### Crystals of space group P3m1, calculated volume per atom and formation energy

For 9 crystals of space group P3m1, volume per atom and formation energy were calculated with rev-vdW-DF2 using CP2K and are tabulated below.

```
crystal	volume per atom (Å³)	formation energy (eV/atom)
Si3C5	9.4	0.2188
ReSnSeS3	21.1	-0.1714
PdTeSe	23.0	-0.2740
TiSnTe4	31.2	-0.3640
Al5InAs6	24.4	-0.4457
HfPt3Te4Se4	25.1	-0.4609
HfSnTe4	32.9	-0.4633
ZrSnTe4	33.0	-0.4879
Hf2TeSeS2	24.7	-1.4908
```

Si3C5 has the highest formation energy (0.2188 eV/atom), Hf2TeSeS2 the lowest formation energy (−1.4908 eV/atom). In most cases a crystal with a larger volume per atom has a lower formation energy. Compared with Hf2TeSeS2, TiSnTe4 has the larger volume per atom (31.2 Å³ against 24.7 Å³), yet its formation energy of −0.3640 eV/atom is higher than the −1.4908 eV/atom of Hf2TeSeS2. With volume per atom values of 25.1 Å³ and 24.7 Å³, HfPt3Te4Se4 and Hf2TeSeS2 are close, yet their formation energy differs clearly: −0.4609 eV/atom against −1.4908 eV/atom.